Worked example: effective electron mass and birefringence of crystals of space group R-3c

Here 6 crystals of space group R-3c are compared by their effective electron mass and birefringence, each value calculated with PBEsol as implemented in VASP.

| crystal | electron mass (mₑ) | birefringence, extraordinary less ordinary index |
|---|---|---|
| NaNO3 | 2.47 | -0.23 |
| SrCO3 | 0.72 | -0.17 |
| Y2O3 | 0.49 | -0.06 |
| AlBiO3 | 0.44 | 0.07 |
| LiAsO3 | 0.41 | -0.14 |
| LuAlO3 | 0.33 | -0.04 |

Next, set birefringence against effective electron mass. On the whole, the crystals with a higher birefringence are those with a smaller effective electron mass. Against the tendency, Y2O3 combines a higher birefringence than LiAsO3 (-0.06 against -0.14) with an effective electron mass that is larger (0.49 mₑ against 0.41 mₑ). The effective electron mass ranges from 0.33 mₑ for LuAlO3 up to 2.47 mₑ for NaNO3.